# Calculated lattice parameter c and minimum optical phonon frequency of crystals of space group Immm that contain tungsten

This table gives calculated values, not measured ones: the lattice parameter c and minimum optical phonon frequency of 13 crystals of space group Immm that contain tungsten, obtained with PBEsol in VASP 6.6.1.

```
crystal   c (Å)  min. optical phonon at Γ (cm⁻¹)
WMo3Si8    9.04                            177.9
Ta2WMo     8.95                            147.0
WMo3       8.89                            138.4
ReW3       8.88                            104.8
AgW3       8.73                             86.5
Pt2W       8.26                            111.7
W2Mo       7.94                            -46.4
PdW2B2     7.32                            123.5
FeW2B2     7.08                            172.9
CoW2B2     7.05                            171.2
NiW2B2     7.05                            160.1
Ti2NbWO8   6.81                            -98.6
WB4        5.78                            315.2
```

WB4 has the highest minimum optical phonon frequency in the table, at 315.2 cm⁻¹, and Ti2NbWO8 the lowest, at -98.6 cm⁻¹. The lattice parameter c does not follow the minimum optical phonon frequency in any clear way here. The 5 crystals that contain boron have a mean minimum optical phonon frequency of 188.6 cm⁻¹, the others a mean of 77.7 cm⁻¹. Negative entries in the phonon table represent imaginary frequencies. Any such mode indicates that the structure, as given, is not stable.